**Table of films that contain cobalt with net spin moment per atom and density of states near the Fermi level**

We tabulate the net spin moment per atom and density of states near the Fermi level for 16 films that contain cobalt. Every entry was calculated. The method is PBEsol+SOC, and the program is VASP. All structures had been relaxed with PBEsol before this step.

\begin{tabular}{lrrrr}
\hline
crystal & crystal structure & film & net moment per atom (μB) & DOS within 0.2 eV of the Fermi level (states/eV per atom) \\
\hline
Al13Co6Ni3Ag2Ir6(110) & – & 8 Å, Ag at the surface & 0.108 & 0.570 \\
Mn2GaCo(110) & F-43m & 4.0 Å & 2.092 & 0.664 \\
MnAlCo2(110) & Heusler & 6.0 Å & 1.097 & 1.009 \\
CoNiCu(0001) & – & 12 Å, Cu at the surface & 0.743 & 1.049 \\
Co3Ir2(0001) & – & 10 Å, Ir at the surface & 1.049 & 1.086 \\
TiCoGe(10-10) & P-62m & 5.3 Å & 0.130 & 1.119 \\
ZrTiCo(001) & – & 10 Å, Zr at the surface & 0.535 & 1.125 \\
CoNiPt(0001) & – & 12 Å, Pt at the surface & 0.874 & 1.135 \\
Ti2Co(100) & I4/mmm & 11.8 Å & 0.158 & 1.169 \\
Co3Rh(311) & Cu3Au type & 4.3 Å & 1.613 & 1.273 \\
CoNi2(0001) & – & 12 Å, Ni at the surface & 1.007 & 1.299 \\
TiNbCo(001) & – & 10 Å, Nb at the surface & 0.409 & 1.340 \\
Ti2Co3Pt15(111) & – & 11 Å, Ti at the surface & 0.404 & 1.375 \\
CoPt3(111) & – & 11 Å, Co at the surface & 0.685 & 1.427 \\
FeCoNi(0001) & – & 12 Å, Fe at the surface & 1.553 & 1.459 \\
TiVCo(001) & – & 10 Å, V at the surface & 0.832 & 1.466 \\
\hline
\end{tabular}

Of all crystals here, Mn2GaCo(110) has the largest net spin moment per atom. Its value is 2.092 μB. The smallest net spin moment per atom is that of Al13Co6Ni3Ag2Ir6(110), at 0.108 μB. There is no clear trend of the net spin moment per atom with the density of states near the Fermi level in this table. 6 crystals contain titanium. Their mean net spin moment per atom is 0.411 μB. The mean for the others is 1.082 μB.